### Density, mean nearest-neighbour distance and elastic constant C44 of crystals that contain germanium

This section reports the density, mean nearest-neighbour distance and elastic constant C44 of 8 crystals that contain germanium. The values were computed at the CHGNet 0.3.0 level using the chgnet package.

```
crystal          structure  density (g/cm³)  mean nearest-neighbour distance (Å)  C44 (GPa)
Fe3Ge           Cu3Au type             8.54                                2.546      52.70
NbGe2               P6_222             7.97                                2.705      24.85
ZrHfGeO6              P3m1             7.63                                2.125     145.12
GeSe             rock salt             5.54                                2.833       3.10
CsGeI3    cubic perovskite             4.47                                3.258       4.23
ZnGeP2               I-42d             4.05                                2.371       9.08
GeO2              P4_12_12             3.81                                1.764      32.82
Mg2Ge         antifluorite             3.04                                2.781      14.04
```

The table shows a tendency for the elastic constant C44 to decrease as the mean nearest-neighbour distance increases. The tendency does not hold for NbGe2 and ZnGeP2. Of the two, NbGe2 has the larger mean nearest-neighbour distance, at 2.705 Å compared with 2.371 Å. Its elastic constant C44, however, is higher: 24.85 GPa compared with 9.08 GPa. The elastic constant C44 ranges from 3.10 GPa for GeSe to 145.12 GPa for ZrHfGeO6.